Each of the 17 crystals of space group P2/m that contain vanadium below is given with its mean nearest-neighbour distance and density. These were calculated with r2SCAN in VASP.

```
crystal    mean nearest-neighbour distance (Å)  density (g/cm³)
TiNbV2O8                                1.9352             4.85
NbVMo2O8                                1.9585             5.91
V6CN5                                   2.0332             6.16
VMoC                                    2.0583             7.53
VWCN                                    2.1090            11.41
VMo3N4                                  2.1217             8.47
HfNb2VN4                                2.1679             9.22
Ta5NbV2C8                               2.1848            11.61
Hf2VC3                                  2.2172            10.85
VCuBr2F                                 2.3332             4.76
NbVMo2S8                                2.3811             4.63
HfTi2VS8                                2.4016             4.16
VCuI2F                                  2.4489             5.31
NbVMo2Se8                               2.5084             6.64
VW3Si8                                  2.5637             8.65
VW2MoSi8                                2.5650             7.74
Ta5V                                    2.7792            15.21
```

Sorting these crystals by density gives no clear order in mean nearest-neighbour distance.

Not all of these crystals may be possible to make. The calculations do not show this. Some are known only on paper.